## The calculated density and volume per atom of a set of crystals of space group C2/m that contain oxygen

Using PBE in VASP, we calculated the density and volume per atom of 7 crystals of space group C2/m that contain oxygen, and the results are collected in the table below. Unlike the other columns, the mean atomic mass was not calculated but simply read off the chemical formula.

```
crystal   density (g/cm³)  mean atomic mass (u)  volume per atom (Å³)
MgO                   3.5                    20                  9.52
Na3AlO3               2.4                    21                 14.35
Mg3Cd2O5              5.5                    38                 11.48
CaGa2O2               3.5                    42                 20.00
Y2Si3O                3.9                    46                 19.64
Ge4Bi2O               7.8                   103                 22.16
TaBiO                10.8                   135                 20.82
```

- TaBiO has the highest density in the table, 10.8 g/cm³, and Na3AlO3 the lowest density, 2.4 g/cm³.
- On the whole, crystals with a higher density also have a higher mean atomic mass, though the rule is not strict.
- The trend is not without exceptions. The density of MgO is higher than that of Na3AlO3, 3.5 g/cm³ compared with 2.4 g/cm³, but the mean atomic mass of MgO is lower: 20 u against 21 u.
- Because density is the mean atomic mass divided by the volume per atom, a looser packing can cancel out heavier atoms. That is what happens with Na3AlO3: its volume per atom is 14.35 Å³, against 9.52 Å³ for MgO, so it is the less dense crystal.